Results for the shear modulus and volume per atom of crystals that contain tin

Using UPET and PET-OMAD-S, we determined the shear modulus and volume per atom of 13 crystals that contain tin. The table summarizes these results.

| crystal | structure | shear modulus (GPa) | volume per atom (Å³) |
|---|---|---|---|
| SiSn3O8 | Immm | 91.6 | 11.1 |
| Ta12Si2GeSn | Fm-3 | 82.7 | 16.9 |
| Si3SnPbC3 | Pmm2 | 78.0 | 15.0 |
| Hf2Ni2GeSn | P-4m2 | 73.2 | 17.3 |
| ScNbSn4 | F222 | 49.3 | 21.3 |
| Si7Sn3 | R3m | 31.3 | 24.0 |
| Si4Ge7Sn5 | P3m1 | 27.4 | 25.4 |
| TiSnS4 | Imma | 26.4 | 21.1 |
| SnPb3Se4 | Pm-3m | 21.9 | 27.9 |
| Sn3Sb2Te6 | C2/m | 15.9 | 31.6 |
| Ag2AuSn | Pmm2 | 9.4 | 18.8 |
| CsRbSnI6 | F-43m | 6.2 | 42.2 |
| Sn3Pb | Cu3Au type | 5.4 | 27.3 |

Of the crystals listed, CsRbSnI6 had the largest volume per atom (42.2 Å³) and SiSn3O8 the smallest (11.1 Å³). A higher shear modulus was, as a rule, accompanied by a smaller volume per atom.

One deviation concerned Si4Ge7Sn5 and Ag2AuSn. Although Si4Ge7Sn5 had the higher shear modulus, with 27.4 GPa against 9.4 GPa, its volume per atom (25.4 Å³) was larger than that of Ag2AuSn (18.8 Å³). For the 5 crystals that contain silicon, the mean volume per atom came to 18.5 Å³. For the remaining crystals it came to 25.9 Å³.